# Crystals that contain lead and their calculated formation energy, bulk modulus and density

This table reports calculated formation energy, bulk modulus and density for 6 crystals that contain lead. The calculations were made with revPBE in SIESTA 5.4.2. Unlike the other columns, the mean atomic mass was not calculated but derived from the formula of each crystal.

```
crystal	structure	formation energy (eV/atom)	mean atomic mass (u)	bulk modulus (GPa)	density (g/cm³)
SiPbO3	cubic perovskite	-1.605	56.66	180.90	8.723
Ba2TiPbO6	P4/mmm	-2.370	62.57	111.49	6.896
CaPbO2	Pmma	-1.866	69.82	68.17	6.821
CdPbSe2	R-3m	-0.560	119.39	48.68	7.153
Pb2SeS	P3m1	-0.587	131.36	28.68	7.180
CdPbTe2	R-3m	-0.362	143.70	39.20	7.214
```

The bulk modulus ranges from 28.68 GPa for Pb2SeS to 180.90 GPa for SiPbO3. Crystals with a higher bulk modulus mostly have a lower mean atomic mass. Compared with Pb2SeS, CdPbTe2 has a higher bulk modulus, 39.20 GPa against 28.68 GPa. Its mean atomic mass, however, is higher: 143.70 u for CdPbTe2 and 131.36 u for Pb2SeS. The 3 crystals that contain oxygen have a mean bulk modulus of 120.19 GPa, and the others one of 38.85 GPa.